We begin with a table of 18 point defects in crystals that contain fluorine and their outward shift of the neighbours, maximum shift of a host atom and defect formation energy. The values come from calculations with SevenNet-l3i5, carried out in SevenNet.

```
crystal      crystal structure                                                                       defect  mean outward shift of neighbours (Å)  max. shift of a host atom (Å)  defect formation energy (eV)
KH3F4                     R-3c                                    F vacancy (next to 1 H), cell of 31 atoms                                 -0.86                          0.857                           6.0
Na3ZrF8                   Cmcm                            Zr-on-Na antisite (site 2 of 2), cell of 24 atoms                                 -0.28                          0.884                          -7.2
KAuF4                   I4/mcm                                           Au-on-K antisite, cell of 24 atoms                                 -0.15                          0.238                           5.9
TlBiF4                    P2_1                                          Tl-on-Bi antisite, cell of 24 atoms                                 -0.06                          0.151                           2.3
RbMgF3        cubic perovskite                                                 Rb vacancy, cell of 34 atoms                                  0.04                          0.066                           5.2
Cs2Tl2Cl3F3                R3m                                  Cs vacancy (12-fold site), cell of 29 atoms                                  0.06                          0.619                           4.1
RbKAl2F8                  Cmmm                                    F vacancy (site 3 of 3), cell of 23 atoms                                  0.06                          0.237                           6.0
Mg3NF3                   Pm-3m                                                  F vacancy, cell of 27 atoms                                  0.08                          0.080                           5.8
Cs2CdHgF6                Fm-3m                                                 Cs vacancy, cell of 29 atoms                                  0.08                          0.129                           4.9
KMgF3         cubic perovskite                                                  F vacancy, cell of 34 atoms                                  0.18                          0.180                           5.8
CsKH2F4                   I422  Cs-on-K antisite, +1.6% biaxial strain in the (001) plane, cell of 32 atoms                                  0.19                          0.220                          -0.2
Li4NF                   I4_1/a                                                  N vacancy, cell of 23 atoms                                  0.19                          0.529                           3.7
CaPbF4                    R-3m         Pb vacancy, −1% biaxial strain in the (0001) plane, cell of 23 atoms                                  0.20                          0.343                           5.2
RbF                   P6_3/mmc                                                 Rb vacancy, cell of 31 atoms                                  0.21                          0.228                          -1.6
CaF2                  fluorite                                                 Ca vacancy, cell of 47 atoms                                  0.24                          0.236                           1.4
LaOF                      R-3m                                                 La vacancy, cell of 23 atoms                                  0.25                          0.293                          13.9
BaClF                   P4/nmm                                                 Ba vacancy, cell of 23 atoms                                  0.28                          0.280                          10.0
CaClF                 P6_3/mmc                                                 Ca vacancy, cell of 23 atoms                                  0.28                          0.283                           9.4
```

Although the F vacancy in KH3F4 and the Au-on-K antisite in KAuF4 differ little in defect formation energy (6.0 eV against 5.9 eV), their outward shifts of the neighbours are clearly apart: -0.86 Å against -0.15 Å. Knowing the defect formation energy of a crystal here tells us little about its outward shift of the neighbours.

These energies describe neutral defects, where any added or removed atoms are exchanged with the pure elements.